We used ABINIT 10.8.3 with PBEsol to calculate the maximum gap near the Fermi level and defect formation energy of 11 point defects in crystals that contain germanium. The table shows what came out.

| crystal | crystal structure | defect | max. gap near the Fermi level (eV) | defect formation energy (eV) |
|---|---|---|---|---|
| Si5Ge2 | R-3m | Ge-on-Si antisite (site 2 of 5), cell of 42 atoms | 0.444 | -0.01 |
| Si3Ge | R3m | F interstitial, cell of 33 atoms | 0.502 | -1.58 |
| Ge3Sn3N8 | R3 | O interstitial, cell of 29 atoms | 0.789 | -0.57 |
| Zn2SiGeN4 | Pc | Si interstitial, cell of 33 atoms | 0.938 | 5.87 |
| Si2GeN4 | Pm | N vacancy (site 3 of 8), cell of 27 atoms | 1.209 | 5.52 |
| SiGe2SnO8 | Immm | O vacancy (next to 2 Ge and 1 Sn), cell of 35 atoms | 1.938 | 3.71 |
| In2SiGeO7 | Cm | Li interstitial, cell of 34 atoms | 2.462 | -0.72 |
| Ge2SiN4 | Cc | Li interstitial, cell of 29 atoms | 2.466 | 2.78 |
| Hf2SiGeO8 | I-4 | O vacancy (next to 1 Ge), cell of 23 atoms | 3.130 | 4.01 |
| Si2GeO6 | C2 | Li interstitial, cell of 37 atoms | 3.412 | -0.01 |
| SiGeN2O | P2_1 | Li interstitial, cell of 31 atoms | 3.443 | 0.41 |

Of all the crystals in the table, the Si interstitial in Zn2SiGeN4 has the highest defect formation energy (5.87 eV) and the F interstitial in Si3Ge the lowest (-1.58 eV). The defect formation energy and the maximum gap near the Fermi level do not seem to be connected in any clear way here.

For these neutral defects, the energies assume that atoms are exchanged with the pure elements.